Using MACE-MPA-0 in MACE, the mean nearest-neighbour distance and Young's modulus were calculated for 15 crystals that contain nickel, and the results are tabulated below.

| crystal | mean nearest-neighbour distance (Å) | Young's modulus (GPa) |
|---|---|---|
| NiSe (NiAs type) | 2.5086 | 62.14 |
| Al2NiCu2Ag (P4mm) | 2.5451 | 92.00 |
| NiCu4PdSn2 (Pmm2) | 2.6466 | 106.66 |
| LiAl2FeNi2 (Pm) | 2.4454 | 130.03 |
| NiCu3Ru2 (P-3m1) | 2.5653 | 186.90 |
| Fe3NiAg2Pt6 (C2/m) | 2.6812 | 198.43 |
| Fe2Ni3Pt3 (C2/m) | 2.5758 | 199.42 |
| Fe3Ni2Pt (Pmma) | 2.5415 | 208.36 |
| CoNiIr2Si4 (Pm) | 2.3512 | 228.65 |
| Fe2Ni2PdPt3 (Pmm2) | 2.6372 | 236.00 |
| Fe2Co2Ni7Cu (P-4m2) | 2.4899 | 247.88 |
| FeCo3Ni3Pt (P4mm) | 2.5176 | 252.08 |
| TiAl2Ni2W (Imm2) | 2.5105 | 256.46 |
| CoNiRu (P2_1/m) | 2.5327 | 284.15 |
| Ni2Rh7 (P-31m) | 2.6465 | 322.78 |

Values of mean nearest-neighbour distance range from 2.3512 Å for CoNiIr2Si4 to 2.6812 Å for Fe3NiAg2Pt6. The mean nearest-neighbour distance does not follow the Young's modulus in any clear way here.